# Germanium interstitials in crystals that contain germanium: maximum shift of a host atom and defect formation energy

Here are 7 germanium interstitials in crystals that contain germanium with their maximum shift of a host atom and defect formation energy. These values come from r2SCAN calculations run in VASP 6.6.1.

| crystal | crystal structure | defect | max. shift of a host atom (Å) | defect formation energy (eV) |
|---|---|---|---|---|
| Si3Ge3N8 | P31c | Ge interstitial, cell of 29 atoms | 0.306 | 4.88 |
| Ge | diamond | Ge interstitial, cell of 33 atoms | 0.126 | 4.57 |
| Si3Ge5 | P-43m | Ge interstitial, cell of 33 atoms | 0.137 | 4.56 |
| Si5Ge3 | Amm2 | Ge interstitial, cell of 33 atoms | 0.139 | 4.37 |
| MgGeN2 | R3m | Ge interstitial, cell of 29 atoms | 1.609 | 4.27 |
| Si4Ge5Sn2C | Cm | Ge interstitial, cell of 25 atoms | 0.526 | 3.18 |
| SiGe3O8 | C2 | Ge interstitial, cell of 25 atoms | 1.625 | 2.05 |

If you sort by maximum shift of a host atom, the Ge interstitial in SiGe3O8 comes out on top with 1.625 Å and the Ge interstitial in Ge at the bottom with 0.126 Å. On the whole, defect formation energy and maximum shift of a host atom move in opposite directions here. Where the defect formation energy is higher, the maximum shift of a host atom is usually smaller. The Ge interstitial in Si3Ge3N8 and the Ge interstitial in Si3Ge5 go against the trend. The defect formation energy is higher for the Ge interstitial in Si3Ge3N8 (4.88 eV versus 4.56 eV), but the maximum shift of a host atom of the Ge interstitial in Si3Ge3N8 (0.306 Å) is larger than that of the Ge interstitial in Si3Ge5 (0.137 Å). Note on conventions: neutral defects only, and energies relative to the pure elements as the source or sink of atoms.